**Band gap and electron affinity of films that contain chlorine**

We calculated band gap and electron affinity for 8 films that contain chlorine with HSE06, running Quantum ESPRESSO. The values follow. The crystal structures were relaxed beforehand with PBE.

```
crystal,crystal structure,film,band gap (eV),electron affinity (eV)
Si3Cl(111),–,"10 Å, H-capped, Cl at the surface",1.6,4.7
CsAg2Cl3(001),–,"11 Å, Ag at the surface",2.6,5.2
TiBrCl(100),P4/nmm,6.9 Å,3.0,2.6
KNa2Cl3(110),–,"8 Å, Na at the surface",4.6,2.3
Rb2KCl3(110),–,"8 Å, Rb at the surface",5.2,0.9
KCl(110),–,"8 Å, K at the surface",5.3,1.1
LaCl3(0001),P6_3/m,6.6 Å,5.3,2.5
CsCl(001),–,"11 Å, Cs at the surface",5.7,0.9
```

For the 3 crystals that contain potassium, the electron affinity averages 1.4 eV. The remaining crystals average 3.2 eV. Band gap and electron affinity tend to move in opposite directions in this table. An exception is KCl(110). Its band gap, 5.3 eV, is larger than that of Rb2KCl3(110), 5.2 eV, but its electron affinity, 1.1 eV, is larger than the 0.9 eV of Rb2KCl3(110).